Calculated elastic constant C44 and volume per atom for crystals that contain nickel

Below are elastic constant C44 and volume per atom for 6 crystals that contain nickel. They come from calculations with SevenNet-l3i5+D3(BJ), carried out in SevenNet.

| crystal | C44 (GPa) | volume per atom (Å³) |
|---|---|---|
| YNiSb (half-Heusler) | 29.0 | 20.7 |
| Zr2NiPtGe2 (P-4m2) | 46.0 | 18.1 |
| LuScNi2Sb2 (R3m) | 46.0 | 19.1 |
| Hf2NiPtGe2 (P-4m2) | 51.0 | 17.8 |
| Ti2NiPtGe2 (P-4m2) | 56.6 | 15.9 |
| MgTi2NiO6 (R3) | 69.8 | 10.2 |

Of all entries, MgTi2NiO6 shows the highest elastic constant C44 (69.8 GPa) and YNiSb the lowest (29.0 GPa). On the whole, the elastic constant C44 falls as the volume per atom rises: where the volume per atom is larger, the elastic constant C44 is mostly lower. For Ti2NiPtGe2 56.6 GPa, Zr2NiPtGe2 46.0 GPa, Hf2NiPtGe2 51.0 GPa, only one element changes, moving down a group, but the elastic constant C44 does not follow a single direction.